This entry covers 9 crystals that contain arsenic. Their transverse speed of sound, Young's modulus, band gap and elastic constant C11 come from PW91 calculations run in VASP 6.6.1.

| crystal | structure | transverse speed of sound (km/s) | Young's modulus (GPa) | band gap (eV) | C11 (GPa) |
|---|---|---|---|---|---|
| BAs | zinc blende | 4.95 | 284.39 | 1.2 | 266 |
| AlB2As3 | I-4m2 | 4.09 | 180.33 | 0.7 | 212 |
| AlGa2As3 | I-4m2 | 2.98 | 100.68 | 0.6 | 126 |
| AlAs | wurtzite | 3.29 | 97.92 | 1.7 | 125 |
| GaAs | wurtzite | 2.81 | 98.57 | 0.2 | 121 |
| Mg2AsH | P4/mmm | 3.51 | 95.61 | 0.0 | 112 |
| AlAs | zinc blende | 3.34 | 100.40 | 1.5 | 104 |
| GaAs | zinc blende | 2.84 | 99.97 | 0.1 | 100 |
| InAs | zinc blende | 2.16 | 63.61 | 0.0 | 71 |

The transverse speed of sound mostly rises along with the elastic constant C11. AlGa2As3 and Mg2AsH go against this: AlGa2As3 has an elastic constant C11 of 126 GPa and Mg2AsH one of 112 GPa, but the transverse speed of sound is 2.98 km/s for AlGa2As3 and 3.51 km/s for Mg2AsH, so that of AlGa2As3 is lower.

Likewise, GaAs (wurtzite) does not follow the pattern relative to AlAs (zinc blende). Its elastic constant C11 is higher (121 GPa, compared with 104 GPa for AlAs (zinc blende)), and yet its transverse speed of sound of 2.81 km/s is lower than the value of 3.34 km/s for AlAs (zinc blende). Of all the crystals listed, BAs comes out with the highest transverse speed of sound (4.95 km/s), while InAs has the lowest (2.16 km/s).